## Calculated band gaps of crystals of space group C2/m that contain antimony

Below are band gaps for 6 crystals of space group C2/m that contain antimony. These are calculated values, obtained with rSCAN in VASP. Before these calculations, all structures had been relaxed with r2SCAN. Unlike the other columns, the mean atomic mass follows directly from the formula.

| crystal | band gap (eV) | mean atomic mass (u) |
|---|---|---|
| NbSb2 | 0.000 | 112.14 |
| WSb2 | 0.000 | 142.45 |
| GaIn5Sb6 | 0.000 | 114.53 |
| KSb2 | 0.426 | 94.21 |
| BaSbO3 | 0.924 | 61.42 |
| Ba2BiSbO6 | 2.236 | 70.14 |

Crystals with a larger band gap mostly have a lower mean atomic mass. Compare Ba2BiSbO6 with BaSbO3. The band gap is 2.236 eV for Ba2BiSbO6 and 0.924 eV for BaSbO3. The mean atomic mass is 70.14 u for Ba2BiSbO6 and 61.42 u for BaSbO3, so Ba2BiSbO6 has the higher mean atomic mass despite its larger band gap.